Calculated band gaps for crystals of space group P4/mmm that contain chlorine

This table covers band gaps for 6 crystals of space group P4/mmm that contain chlorine. The numbers come from calculations. They were run in Elk with LDA. A separate method was used for the structures. They were relaxed with PBEsol first. The atomic mass column needs no calculation. The formula fixes it.

| crystal | band gap (eV) | mean atomic mass (u) |
|---|---|---|
| LiAgCl2 | 1.824 | 46 |
| LiAuCl2 | 0.225 | 69 |
| Na2BrCl | 4.256 | 40 |
| CsRbCl2 | 4.388 | 72 |
| LiInCl2 | 1.485 | 48 |
| LiCuCl2 | 1.350 | 35 |

There is no clear trend between the mean atomic mass and the band gap. High and low values are mixed. Among these crystals, CsRbCl2 has the largest band gap. LiAuCl2 has the smallest one.